### Electron mean free path at 300 K and Fermi velocity for a set of crystals of two elements

The table below lists electron mean free path at 300 K and Fermi velocity for 15 crystals of two elements. All values were calculated at the PBEsol level with the unnamed plane-wave code.

| crystal | electron mean free path at 300 K (nm) | mean Fermi velocity (×10⁵ m/s) |
|---|---|---|
| PdRh2 (Immm) | 4.93 | 3.2 |
| CuPt (R-3m) | 28.32 | 7.4 |
| AgW3 (Cu3Au type) | 7.23 | 6.3 |
| TiZn3 (Cu3Au type) | 5.18 | 3.7 |
| NiI (rock salt) | 5.75 | 6.2 |
| PtTe (NiAs type) | 3.77 | 6.7 |
| SnP (I4mm) | 15.95 | 13.6 |
| LaS (rock salt) | 7.99 | 7.2 |
| Al2Pt (CdI2 type) | 14.03 | 7.1 |
| AuSn (P2_1/m) | 7.92 | 9.7 |
| RhRu (WC type) | 6.02 | 4.7 |
| Ag3Au (Pmm2) | 36.37 | 11.4 |
| RhTe (NiAs type) | 4.78 | 5.7 |
| Rh3Mo (P-6m2) | 4.98 | 3.6 |
| IrRu (P-3m1) | 7.25 | 5.4 |

The electron mean free path at 300 K ranges from 3.77 nm for PtTe to 36.37 nm for Ag3Au. The electron mean free path at 300 K and the Fermi velocity broadly rise together: a longer electron mean free path at 300 K usually comes with a higher Fermi velocity. The tendency does not hold for RhRu compared with PtTe. With a longer electron mean free path at 300 K (6.02 nm, against 3.77 nm for PtTe), RhRu has a lower Fermi velocity, 4.7 ×10⁵ m/s against 6.7 ×10⁵ m/s.